## Change in volume per atom, maximum gap near the Fermi level and distance to the site's neighbours of point defects in crystals that contain sulfur

Below are change in volume per atom, maximum gap near the Fermi level and distance to the site's neighbours of 12 point defects in crystals that contain sulfur. All values were calculated with PBEsol in VASP 6.6.1.

| crystal | crystal structure | defect | change in volume (%) | max. gap near the Fermi level (eV) | mean distance to neighbours (Å) |
|---|---|---|---|---|---|
| PtSnS | P2_13 | 12.5% I | 3.51 | 0.517 | 2.705 |
| CdCu2SnS4 | I-42m | Bi-doped, cell of 32 atoms | 1.40 | 0.208 | 2.631 |
| NaLiY2S4 | C2/m | 12.5% Hf | -2.14 | 1.880 | 2.568 |
| ZnCd3Se2S2 | P3m1 | Mg-doped, cell of 32 atoms | 0.90 | 0.719 | 2.543 |
| Zn3SeS2 | Imm2 | Cd-doped, cell of 30 atoms | 1.62 | 1.578 | 2.538 |
| Zn8SeS7 | P3m1 | 4.76% Cl | 1.60 | 1.298 | 2.530 |
| BeS2 | Cccm | 25% Lu, +4.5% biaxial strain in the (001) plane | 8.85 | 0.784 | 2.490 |
| Zn3Cd3SeS5 | P3m1 | P-doped, cell of 36 atoms | -0.08 | 0.890 | 2.465 |
| ZnS | P6_3mc | 16.7% Ga | 3.79 | 1.036 | 2.461 |
| Li2FeP2S6 | P312 | 16.7% Te | 8.36 | 0.333 | 2.422 |
| Al2CS | R3m | P-doped, cell of 28 atoms | 3.09 | 0.862 | 2.334 |
| ZnHgS2 | P3m1 | 11.1% Ga | -0.56 | 0.468 | 2.303 |

Maximum gap near the Fermi level and change in volume per atom are not clearly related here.